Calculated Fermi velocity, density of states near the Fermi level and volume per atom for crystals of space group R-3m

This table gives calculated values of the Fermi velocity, density of states near the Fermi level and volume per atom for 9 crystals of space group R-3m, obtained with PBE in VASP.

```
crystal,mean Fermi velocity (×10⁵ m/s),DOS within 0.2 eV of the Fermi level (states/eV per atom),volume per atom (Å³)
VCoN2,2.66,0.5,8.50
V2N,2.91,0.8,10.68
Ni3Ru,2.34,1.7,11.79
Nb2SiC,4.68,0.7,14.26
TiV,3.34,1.7,15.48
MgAl,12.04,0.4,19.52
Zn2AsBr,7.04,0.2,21.25
PtGe,3.01,0.5,22.44
GaPb,12.02,0.5,26.61
```

No crystal in the table exceeds the volume per atom of GaPb, which is 26.61 Å³, and none falls below that of VCoN2, which is 8.50 Å³. Sorted by Fermi velocity, the crystals fall roughly into the same order by volume per atom. A higher Fermi velocity usually comes with a larger volume per atom. Nb2SiC and PtGe run against this tendency. Although the Fermi velocity of Nb2SiC is higher, 4.68 ×10⁵ m/s as against 3.01 ×10⁵ m/s, its volume per atom (14.26 Å³) is smaller than that of PtGe (22.44 Å³). Among the 3 crystals that contain vanadium, the volume per atom averages 11.55 Å³, and among the others it averages 19.31 Å³.